Table of defect formation energy, outward shift of the neighbours and maximum shift of a host atom for gallium vacancies

This table gives calculated values of the defect formation energy, outward shift of the neighbours and maximum shift of a host atom for 9 gallium vacancies, obtained with PET-OMat-S in UPET 0.3.1.

\begin{tabular}{lrrrrr}
\hline
crystal & crystal structure & defect & defect formation energy (eV) & mean outward shift of neighbours (Å) & max. shift of a host atom (Å) \\
\hline
GaMo2C & P6\_3/mmc & Ga vacancy, cell of 31 atoms & 2.146 & -0.005 & 0.0 \\
ScGaCu2O4 & P-3m1 & Ga vacancy, cell of 31 atoms & 6.329 & 0.183 & 0.2 \\
AlGa & Pm & Ga vacancy (next to 9 Al and 3 Ga), cell of 31 atoms & 0.433 & -0.063 & 0.2 \\
GaInSb2 & Cm & Ga vacancy, cell of 35 atoms & 0.443 & 0.027 & 0.3 \\
Ga3Sb2As & P3m1 & Ga vacancy (next to 4 Sb), cell of 23 atoms & 1.872 & -0.256 & 0.3 \\
GaIn3Sb4 & I-42m & Ga vacancy, cell of 39 atoms & 1.864 & -0.398 & 0.4 \\
GaBBi2 & P3m1 & Ga vacancy, cell of 35 atoms & -0.283 & -0.340 & 0.4 \\
LiGa & Fd-3m & Ga vacancy, cell of 31 atoms & 0.045 & -0.316 & 0.6 \\
AlGa3P2N2 & Cm & Ga vacancy (next to 2 N), cell of 31 atoms & 3.387 & 0.268 & 0.6 \\
\hline
\end{tabular}

As a rule, a larger outward shift of the neighbours goes with a higher defect formation energy, though not in every case. The tendency does not hold for the Ga vacancy in AlGa and the Ga vacancy in GaIn3Sb4. The outward shift of the neighbours of the Ga vacancy in AlGa, -0.063 Å, is larger than that of the Ga vacancy in GaIn3Sb4, -0.398 Å, but its defect formation energy, 0.433 eV, is lower than the 1.864 eV of the Ga vacancy in GaIn3Sb4. In the same way, the defect formation energy of the Ga vacancy in GaInSb2 (0.443 eV) is lower than that of the Ga vacancy in Ga3Sb2As (1.872 eV), even though the Ga vacancy in GaInSb2 has the larger outward shift of the neighbours of the two (0.027 Å and -0.256 Å respectively). The Ga vacancy in ScGaCu2O4 has the highest defect formation energy in the table (6.329 eV). The lowest defect formation energy is found for the Ga vacancy in GaBBi2 (-0.283 eV).